We calculate the elastic constant C12, elastic constant C33 and transverse speed of sound of 12 crystals of three elements with PET-OMat-S, using UPET, and collect the values in the table below.

```json
[
  {"crystal": "In5Sb3As2", "structure": "I-4m2", "C12 (GPa)": 18.9, "C33 (GPa)": 59, "transverse speed of sound (km/s)": 1.95},
  {"crystal": "Mg5Co9As7", "structure": "P-6", "C12 (GPa)": 107.1, "C33 (GPa)": 166, "transverse speed of sound (km/s)": 2.51},
  {"crystal": "FeNi2Pt", "structure": "R-3m", "C12 (GPa)": 146.2, "C33 (GPa)": 336, "transverse speed of sound (km/s)": 2.58},
  {"crystal": "ThRu2Si2", "structure": "I4/mmm", "C12 (GPa)": 146.6, "C33 (GPa)": 239, "transverse speed of sound (km/s)": 3.05},
  {"crystal": "KNaTe", "structure": "P4/nmm", "C12 (GPa)": 5.0, "C33 (GPa)": 27, "transverse speed of sound (km/s)": 1.78},
  {"crystal": "Nb3CN", "structure": "R3m", "C12 (GPa)": 134.0, "C33 (GPa)": 357, "transverse speed of sound (km/s)": 3.49},
  {"crystal": "VAlC2", "structure": "R-3m", "C12 (GPa)": 80.8, "C33 (GPa)": 446, "transverse speed of sound (km/s)": 5.88},
  {"crystal": "Li2VSe2", "structure": "P-4m2", "C12 (GPa)": 29.8, "C33 (GPa)": 39, "transverse speed of sound (km/s)": 1.79},
  {"crystal": "Ta2NbN3", "structure": "P-6", "C12 (GPa)": 213.0, "C33 (GPa)": 623, "transverse speed of sound (km/s)": 3.85},
  {"crystal": "K3Co2Cl7", "structure": "I4/mmm", "C12 (GPa)": 15.7, "C33 (GPa)": 45, "transverse speed of sound (km/s)": 2.07},
  {"crystal": "GaAlSb2", "structure": "P-4m2", "C12 (GPa)": 18.0, "C33 (GPa)": 75, "transverse speed of sound (km/s)": 2.51},
  {"crystal": "CrCoO3", "structure": "R32", "C12 (GPa)": 128.5, "C33 (GPa)": 310, "transverse speed of sound (km/s)": 4.59}
]
```

In general, the elastic constant C33 rises with the transverse speed of sound, although not in every case. The tendency does not hold between CrCoO3 and Nb3CN: the transverse speed of sound is 4.59 km/s for CrCoO3 and 3.49 km/s for Nb3CN, but the elastic constant C33 is 310 GPa for CrCoO3 and 357 GPa for Nb3CN, so CrCoO3 has the lower elastic constant C33. KNaTe marks the lower end of the transverse speed of sound values with 1.78 km/s, and VAlC2 the upper end with 5.88 km/s.